The values in this table are effective electron mass and effective hole mass for 21 crystals of space group Pm, calculated in VASP 6.6.1 at the PBEsol level.

```
crystal        electron mass (mₑ)  hole mass (mₑ)
MgZn2HgS4                   0.140            0.35
Al2B2PN3                    0.451            0.39
Y3Al3Ga2N8                  0.249            1.52
ZrHf2GeO8                   0.660            2.76
YAl2GaN4                    0.262            2.27
MgZnCd2O4                   0.136            0.36
Si3CN4                      0.510            0.59
Ge2SiN4                     0.329            1.50
MgZn7O8                     0.169            0.52
MgZn7Te8                    0.096            0.24
CaCdBi4O12                  0.571            2.23
GaAlSb2                     0.036            0.08
Si5GeN8                     0.472            1.07
Ga5In3P8                    0.126            0.22
ScAlB2N4                    0.876            1.25
AlGaInB5N8                  0.775            0.99
Si2SnPbO8                   0.289            2.76
Ga10SbAs2P7                 0.097            0.20
Sc2AlGa4InAs8               0.068            0.20
Zn4Te2SeS                   0.104            0.21
TiSn2Pb3O9                  0.441            0.81
```

Averaged over the 3 entries that contain germanium, the effective hole mass is 1.78 mₑ, compared with 0.84 mₑ for the remaining ones. If you compare effective hole masses and effective electron masses, the crystals with the larger effective hole masses mostly also have the larger effective electron masses. The trend does not hold everywhere. Si2SnPbO8 has a larger effective hole mass than AlGaInB5N8 (2.76 mₑ vs. 0.99 mₑ), and still its effective electron mass (0.289 mₑ) is smaller than that of AlGaInB5N8 (0.775 mₑ).

Some of these crystals exist only on paper, and calculations like these do not show whether all of them can be made.